For 11 crystals that contain zinc I have computed the density, formation energy and mean nearest-neighbour distance with r2SCAN, using the unnamed code. The results are collected in the table below.

```
crystal              density (g/cm³)  formation energy (eV/atom)  mean nearest-neighbour distance (Å)
ZnSiO3 (R3c)                     5.6                     -2.2646                                1.817
ZnAl2Se4 (I-4)                   4.3                     -0.9919                                2.410
Zn2Al7 (P-31m)                   3.8                      0.0248                                2.798
ZnCuAgSiS4 (I-4)                 4.2                     -0.6331                                2.240
Zn3CdSeS3 (R3m)                  4.6                     -0.8996                                2.386
ZnCdO2 (Cmmm)                    6.0                     -1.3613                                2.018
MgZnIN (R3m)                     5.6                     -0.3862                                2.393
Zn4Cd8Te4Se5S3 (P1)              5.4                     -0.7006                                2.537
ZnHgO2 (P3m1)                    8.7                     -0.8760                                2.023
Zn2Pb2Te3Se (Pmmm)               7.4                     -0.2982                                2.986
MgZn3Bi2S (P4/mmm)               6.2                      0.1041                                2.736
```

- Looking down the table, I see that the crystals with a larger mean nearest-neighbour distance mostly show a higher formation energy too.
- Consider ZnAl2Se4 and ZnCuAgSiS4. The mean nearest-neighbour distance is 2.410 Å for ZnAl2Se4 and 2.240 Å for ZnCuAgSiS4, so ZnAl2Se4 has the larger mean nearest-neighbour distance. Its formation energy, however, is lower: -0.9919 eV/atom, as against -0.6331 eV/atom.
- Zn4Cd8Te4Se5S3 and MgZnIN also run against the tendency: the mean nearest-neighbour distance is 2.537 Å for Zn4Cd8Te4Se5S3 and 2.393 Å for MgZnIN, yet the formation energy is -0.7006 eV/atom for Zn4Cd8Te4Se5S3 and -0.3862 eV/atom for MgZnIN, so the formation energy of Zn4Cd8Te4Se5S3 is lower.
- Of the crystals in the table, MgZn3Bi2S has the highest formation energy, 0.1041 eV/atom, and ZnSiO3 the lowest, -2.2646 eV/atom.

Whether all of these crystals can be synthesised is not something these calculations reveal, and some of them exist only on paper.